Table of shear modulus and volume per atom, crystals of four elements

Calculations with PET-MAD-S 1.6 in UPET gave the shear modulus and volume per atom shown here. The set covers 15 crystals of four elements.

| crystal | structure | shear modulus (GPa) | volume per atom (Å³) |
|---|---|---|---|
| Hf2Ti3NbN6 | C2/m | 135.2 | 10.5 |
| ZrHf2C2N | P3m1 | 164.1 | 12.4 |
| YSc2InN4 | I-4m2 | 124.5 | 12.6 |
| ZrBN2Cl | I-4m2 | 34.4 | 13.8 |
| WMoSiGe3 | Cm | 146.6 | 14.6 |
| TaWMo2P4 | Pmm2 | 121.4 | 14.8 |
| TaNbAsP | Cm | 100.2 | 16.7 |
| LaCd2Ru2B | P4/mmm | 55.2 | 18.2 |
| Sb2AsNF | C2/m | 13.4 | 21.1 |
| Mg6TeSeS4 | P3 | 18.5 | 24.9 |
| Zn3Hg2PbSe6 | Cm | 10.7 | 26.8 |
| GaIn3Sb2As2 | Fmm2 | 24.9 | 30.0 |
| Zn2CdHgTe4 | Cm | 16.2 | 31.8 |
| Cs2GeSnBr6 | P4/mmm | 11.5 | 36.9 |
| CsSnI2Br | Pmmm | 5.5 | 43.8 |

The volume per atom spans from 10.5 Å³ for Hf2Ti3NbN6 to 43.8 Å³ for CsSnI2Br. In most cases, where the shear modulus is higher, the volume per atom is smaller. GaIn3Sb2As2 goes against this. Its shear modulus is higher than that of Sb2AsNF (24.9 GPa against 13.4 GPa). Yet its volume per atom is larger (30.0 Å³ against 21.1 Å³). One more exception concerns WMoSiGe3 and YSc2InN4. The shear modulus is 146.6 GPa for WMoSiGe3 and 124.5 GPa for YSc2InN4, so it is higher for WMoSiGe3. The volume per atom is 14.6 Å³ for WMoSiGe3 and 12.6 Å³ for YSc2InN4. So WMoSiGe3 has the larger volume per atom here as well.